# Calculated band gap, mean nearest-neighbour distance and energy above the bulk of single layers that contain iodine

Using Quantum ESPRESSO 7.5 with rev-vdW-DF2, the band gap, mean nearest-neighbour distance and energy above the bulk were calculated for 8 single layers that contain iodine, and the table below gives the values.

```
crystal  band gap (eV)  mean nearest-neighbour distance (Å)  energy above the bulk (J/m²)
PbIBr             2.71                                3.124                          0.18
SbI3              2.16                                3.049                          0.19
CdI2              2.34                                3.011                          0.21
TlAuI4            0.70                                2.820                          0.21
YCI               0.00                                2.254                          0.27
Ge2IN             0.88                                2.183                          0.32
TiAsI             0.89                                2.630                          0.40
SrPbPI            1.08                                2.993                          0.44
```

With 0.44 J/m², SrPbPI shows the highest energy above the bulk of the set, whereas PbIBr, at 0.18 J/m², shows the lowest energy above the bulk. Where the mean nearest-neighbour distance is larger, the energy above the bulk is mostly lower. Compared with YCI, SrPbPI has the larger mean nearest-neighbour distance (2.993 Å against 2.254 Å). Even so, its energy above the bulk is higher: 0.44 J/m² against 0.27 J/m².